For this report I calculated the Fermi velocity and density of states near the Fermi level of 18 crystals of three elements with PBE, using the unnamed code, and the results are collected in the table.

| crystal | structure | mean Fermi velocity (×10⁵ m/s) | DOS within 0.2 eV of the Fermi level (states/eV per atom) |
|---|---|---|---|
| NbMoAs2 | P-3m1 | 3.99 | 0.47 |
| NiCuIr | Fmm2 | 2.80 | 1.30 |
| CoMoSi2 | P4/mmm | 3.86 | 0.73 |
| Al2RhRu | P4/mmm | 5.19 | 0.43 |
| Zn2NiPd | Pmmm | 7.87 | 0.28 |
| Nb2CN | R-3m | 7.21 | 0.31 |
| MnGaCo2 | Heusler | 1.94 | 0.59 |
| CuScO2 | P4/mmm | 5.03 | 0.31 |
| ScTa2V | Pmm2 | 3.00 | 1.13 |
| ZnGeAs2 | R3m | 4.30 | 0.17 |
| ZnCd2Ag | Heusler | 13.42 | 0.24 |
| VNi2Sn | Heusler | 1.92 | 1.25 |
| BaTiN2 | P-6m2 | 2.87 | 0.58 |
| TiAl2Ir | I4/mmm | 2.75 | 0.78 |
| Mg2AgPd | P4/mmm | 9.58 | 0.35 |
| Li2PtSb | F-43m | 8.10 | 0.31 |
| Ni2PBr | P-6m2 | 2.57 | 0.93 |
| ScZn2Ge | P4/mmm | 8.46 | 0.29 |

I found the highest Fermi velocity for ZnCd2Ag, at 13.42 ×10⁵ m/s, while the lowest belongs to VNi2Sn, at 1.92 ×10⁵ m/s. Crystals with a higher density of states near the Fermi level mostly have a lower Fermi velocity, though this is a tendency and not a strict rule. I noticed at least one case that does not fit. With 0.35 states/eV per atom, the density of states near the Fermi level of Mg2AgPd is higher than the 0.17 states/eV per atom of ZnGeAs2, but the Fermi velocity of Mg2AgPd is higher, at 9.58 ×10⁵ m/s against 4.30 ×10⁵ m/s. I split the table into the 4 crystals that contain zinc and the rest. The first group has a mean Fermi velocity of 8.51 ×10⁵ m/s, the second one of 4.34 ×10⁵ m/s.